Volume per atom and lattice parameter b of crystals of space group Pm that contain nitrogen

Below are 10 crystals of space group Pm that contain nitrogen, each with its volume per atom and lattice parameter b as calculated with r2SCAN in GPAW.

```
crystal,volume per atom (Å³),b (Å)
In3P2N,21.8,3.957
Ga3InAs2N2,17.9,3.670
AlIn3AsN3,16.9,3.665
Al4SbPN2,16.2,3.537
Si3Sn3N8,13.2,3.144
HfTiMo2N2,12.8,3.006
Si3GeSn2N8,12.6,3.099
Ta2NbCN2,11.7,2.924
NbW2CN2,11.1,2.871
Si3C3N8,8.3,2.716
```

The volume per atom ranges from 8.3 Å³ for Si3C3N8 up to 21.8 Å³ for In3P2N. Crystals with a larger lattice parameter b mostly have a larger volume per atom too. Compare Si3GeSn2N8 and HfTiMo2N2. The lattice parameter b of Si3GeSn2N8 is larger, 3.099 Å against 3.006 Å, but its volume per atom is smaller: 12.6 Å³ against 12.8 Å³. Split the table: 3 crystals contain indium. Their mean volume per atom is 18.9 Å³, against 12.3 Å³ for the rest.